The following 6 crystals with the wurtzite structure that contain oxygen were calculated with PBE in VASP, and the table reports their volume per atom and density. Of the quantities listed, the mean atomic mass is the one determined by the formula and not by the calculations.

| crystal | volume per atom (Å³) | mean atomic mass (u) | density (g/cm³) |
|---|---|---|---|
| PbO | 22.35 | 111.60 | 8.293 |
| CuO | 11.61 | 39.77 | 5.689 |
| CoO | 12.30 | 37.47 | 5.058 |
| FeO | 11.94 | 35.92 | 4.996 |
| CaO | 16.77 | 28.04 | 2.776 |
| AlO | 19.94 | 21.49 | 1.790 |

The two rankings, one by mean atomic mass and one by density, are identical for all entries. The density is highest for PbO and lowest for AlO, with values of 8.293 g/cm³ and 1.790 g/cm³ respectively.